## Calculated density of states near the Fermi level, maximum shift of a host atom and outward shift of the neighbours for chromium vacancies

The table below covers 16 chromium vacancies. Its columns give the density of states near the Fermi level, maximum shift of a host atom and outward shift of the neighbours. None of these values was measured. They come from PBEsol calculations in VASP 6.6.1.

| crystal | crystal structure | defect | DOS within 0.4 eV of the Fermi level (states/eV per atom) | max. shift of a host atom (Å) | mean outward shift of neighbours (Å) |
|---|---|---|---|---|---|
| CrCS | Pmn2_1 | Cr vacancy, cell of 23 atoms | 0.559 | 0.38 | 0.2 |
| Cr3WO8 | Cmmm | Cr vacancy (site 1 of 2), cell of 23 atoms | 0.305 | 0.27 | 0.2 |
| CrO2 | P4_2/mnm | Cr vacancy, cell of 23 atoms | 0.385 | 0.23 | 0.2 |
| Cr2Se3 | R-3 | Cr vacancy (site 3 of 3), cell of 29 atoms | 0.447 | 0.20 | -0.1 |
| MnCrO4 | Cmmm | Cr vacancy, cell of 23 atoms | 0.421 | 0.18 | 0.1 |
| TaCrMo2N4 | P-6m2 | Cr vacancy, cell of 31 atoms | 0.393 | 0.16 | 0.1 |
| CrMoN2 | Pmm2 | Cr vacancy, cell of 31 atoms | 0.544 | 0.09 | 0.1 |
| CrMoC2 | P-3m1 | Cr vacancy, cell of 35 atoms | 0.525 | 0.08 | 0.1 |
| Cr2AlC | P6_3/mmc | Cr vacancy, cell of 31 atoms | 0.747 | 0.08 | -0.1 |
| Ti3CrN4 | P4/mmm | Cr vacancy, cell of 31 atoms | 0.388 | 0.08 | 0.1 |
| Cr3Si | Pm-3n | Cr vacancy, cell of 31 atoms | 0.725 | 0.07 | 0.0 |
| TiCrC2 | R-3m | Cr vacancy, cell of 27 atoms | 0.491 | 0.06 | 0.0 |
| ZrCr2 | cubic Laves | Cr vacancy, cell of 23 atoms | 1.116 | 0.06 | 0.0 |
| MnCrB2 | Amm2 | Cr vacancy, cell of 23 atoms | 0.815 | 0.06 | 0.0 |
| Cr3MoB4 | Amm2 | Cr vacancy (site 1 of 2), cell of 23 atoms | 0.573 | 0.06 | 0.0 |
| CrB2 | P6/mmm | Cr vacancy, cell of 23 atoms | 0.598 | 0.04 | 0.0 |

The density of states near the Fermi level spans a range from 0.305 states/eV per atom for the Cr vacancy in Cr3WO8 to 1.116 states/eV per atom for the Cr vacancy in ZrCr2. In most cases a larger maximum shift of a host atom goes with a lower density of states near the Fermi level. Take the Cr vacancy in CrCS and the Cr vacancy in Ti3CrN4. The maximum shift of a host atom of the Cr vacancy in CrCS is larger, 0.38 Å against 0.08 Å. But its density of states near the Fermi level is higher, 0.559 states/eV per atom against 0.388 states/eV per atom. Also look at the Cr vacancy in Cr2AlC and the Cr vacancy in TiCrC2. With 0.08 Å, the Cr vacancy in Cr2AlC has a larger maximum shift of a host atom than the Cr vacancy in TiCrC2, which has 0.06 Å. The density of states near the Fermi level does not follow. It is 0.747 states/eV per atom for the Cr vacancy in Cr2AlC and 0.491 states/eV per atom for the Cr vacancy in TiCrC2. So the density of states near the Fermi level of the Cr vacancy in Cr2AlC is higher. The 3 crystals that contain oxygen have a mean density of states near the Fermi level of 0.370 states/eV per atom. For the others the mean is 0.609 states/eV per atom.